## Table of volume per atom, c-axis lattice thermal conductivity at 300 K and density for crystals of space group I-42d

The following table contains the volume per atom, c-axis lattice thermal conductivity at 300 K and density of 6 crystals of space group I-42d. These values were obtained by calculation with PET-MAD-S 1.6, run in UPET.

| crystal | volume per atom (Å³) | c-axis lattice thermal conductivity at 300 K (W/(m K)) | density (g/cm³) |
|---|---|---|---|
| InCuSe2 | 24.589 | 6.4 | 5.68 |
| LiBO2 | 7.123 | 28.8 | 2.90 |
| GeSe2 | 28.061 | 5.3 | 4.55 |
| GeO2 | 15.955 | 11.3 | 3.63 |
| GeS2 | 24.307 | 9.7 | 3.11 |
| AgBO2 | 9.225 | 6.9 | 6.78 |

No crystal in the table exceeded GeSe2 in volume per atom (28.061 Å³), and none fell below LiBO2 (7.123 Å³). Crystals with a larger volume per atom tended to have a lower c-axis lattice thermal conductivity at 300 K. This tendency did not hold for GeO2 and AgBO2. Although GeO2 had the larger volume per atom (15.955 Å³ against 9.225 Å³), its c-axis lattice thermal conductivity at 300 K of 11.3 W/(m K) was higher than the 6.9 W/(m K) of AgBO2.